Computed values of volume per atom, density and formation energy for crystals of three elements

For 14 crystals of three elements, the volume per atom, density and formation energy given below were calculated with PBEsol, using VASP.

| crystal | volume per atom (Å³) | density (g/cm³) | formation energy (eV/atom) |
|---|---|---|---|
| Co2Cu2Ag (R-3m) | 12.143 | 9.6 | 0.17 |
| Mn2Co3Pt (Cmmm) | 11.759 | 11.3 | 0.06 |
| Ag9AuBi2 (Cmmm) | 18.640 | 11.8 | 0.04 |
| CaZn9Co2 (P6/mmm) | 14.595 | 7.1 | −0.04 |
| MgTlBi (P4/nmm) | 29.536 | 8.2 | −0.17 |
| NiPd2Si6 (Immm) | 14.893 | 5.5 | −0.34 |
| Ta3SbS10 (Pmm2) | 25.571 | 4.6 | −0.44 |
| MgCr4S6 (R-3) | 15.030 | 4.3 | −0.75 |
| Hf4VC5 (I4/mmm) | 11.587 | 11.8 | −0.84 |
| LiGaS2 (R3m) | 19.634 | 3.0 | −0.92 |
| Cd2Re2O7 (Fd-3m) | 12.296 | 8.7 | −1.37 |
| Ba3SnO4 (I4/mmm) | 19.261 | 6.4 | −2.12 |
| TaWO4 (Cmmm) | 11.354 | 10.5 | −2.29 |
| PbZrO3 (Pnma) | 13.933 | 8.3 | −2.57 |

MgTlBi and PbZrO3 have nearly the same density (8.2 g/cm³ and 8.3 g/cm³) but clearly different values of volume per atom (29.536 Å³ and 13.933 Å³). The volume per atom tends to fall as the density rises across the table. Contrary to this tendency, the volume per atom of MgTlBi (29.536 Å³) is larger than that of MgCr4S6 (15.030 Å³), even though the density of MgTlBi (8.2 g/cm³) is higher than that of MgCr4S6 (4.3 g/cm³). Density is the ratio of mean atomic mass to volume per atom, so the heavier atoms of MgTlBi (mean mass 145.9 u, against 38.6 u for MgCr4S6) make it the denser crystal in spite of its larger volume per atom. For the 3 crystals that contain sulfur, the density averages 4.0 g/cm³. The remaining crystals average 9.0 g/cm³.